Calculated defect formation energy and maximum shift of a host atom of hydrogen interstitials

The table lists defect formation energy and maximum shift of a host atom for 11 hydrogen interstitials, calculated with PET-OMat-S+D3(BJ) in UPET.

<table>
<tr><th>crystal</th><th>crystal structure</th><th>defect</th><th>defect formation energy (eV)</th><th>max. shift of a host atom (Å)</th></tr>
<tr><td>ZnGeN2</td><td>P3m1</td><td>H interstitial, cell of 37 atoms</td><td>0.275</td><td>0.23</td></tr>
<tr><td>Mo4Se7S</td><td>P3m1</td><td>H interstitial, cell of 37 atoms</td><td>0.428</td><td>0.04</td></tr>
<tr><td>TiSnSe3S</td><td>P3m1</td><td>H interstitial, cell of 25 atoms</td><td>0.096</td><td>0.16</td></tr>
<tr><td>AlBPN</td><td>P-6m2</td><td>H interstitial, cell of 37 atoms</td><td>-0.832</td><td>0.16</td></tr>
<tr><td>NiIBr</td><td>R3m</td><td>H interstitial, cell of 25 atoms</td><td>0.578</td><td>0.44</td></tr>
<tr><td>Ga4TeSe2S</td><td>P3m1</td><td>H interstitial, cell of 33 atoms</td><td>1.172</td><td>0.33</td></tr>
<tr><td>AlN</td><td>wurtzite</td><td>H interstitial, cell of 37 atoms</td><td>2.718</td><td>0.05</td></tr>
<tr><td>Bi2Sb2Te3Se3</td><td>R3m</td><td>H interstitial, cell of 31 atoms</td><td>0.949</td><td>0.28</td></tr>
<tr><td>KHgAs</td><td>P6_3/mmc</td><td>H interstitial, cell of 25 atoms</td><td>0.332</td><td>0.17</td></tr>
<tr><td>Ga2TeSe</td><td>P-6m2</td><td>H interstitial, cell of 33 atoms</td><td>1.133</td><td>0.36</td></tr>
<tr><td>Rb2S</td><td>Pnma</td><td>H interstitial, cell of 25 atoms</td><td>1.202</td><td>0.22</td></tr>
</table>

The maximum shift of a host atom and the defect formation energy show no clear relation here. The defect formation energy is highest for the H interstitial in AlN, at 2.718 eV, and lowest for the H interstitial in AlBPN, at -0.832 eV.

These are neutral defects. Their energies count atoms as exchanged with the pure elements.